Calculated density of states near the Fermi level and work function of films that contain nitrogen

Using the unnamed code at the HSE06 level, we obtain the density of states near the Fermi level and work function of 8 films that contain nitrogen, listed in the table. We take the crystal structures as relaxed with r2SCAN and do not relax them again.

```
crystal           crystal structure    film  DOS within 0.2 eV of the Fermi level (states/eV per atom)  work function (eV)
VMoN2(11-20)                  P-6m2   8.4 Å                                                        0.2               4.619
HfN(10-10)                NiAs type  10.8 Å                                                        0.3               3.894
Hf2NbVN4(010)                    Cm   7.8 Å                                                        0.2               3.496
Ta2CN(110)                   Cmc2_1   4.1 Å                                                        0.5               2.935
HfTiNbN3(11-20)                P3m1   4.6 Å                                                        0.3               3.393
Hf2Ti2C3N(11-20)               R-3m   6.3 Å                                                        0.3               3.032
Hf2TiN3(100)                 P2_1/m  10.8 Å                                                        0.3               3.964
ThN(001)                  rock salt  15.4 Å                                                        0.4               2.186
```

The work function is largest for VMoN2(11-20), at 4.619 eV, and smallest for ThN(001), at 2.186 eV. The table shows a tendency for the work function to decrease as the density of states near the Fermi level increases. A comparison of Hf2TiN3(100) and Hf2NbVN4(010) runs against this tendency. Hf2TiN3(100) has the higher density of states near the Fermi level of the two (0.3 states/eV per atom against 0.2 states/eV per atom), while its work function (3.964 eV) is larger than that of Hf2NbVN4(010) (3.496 eV).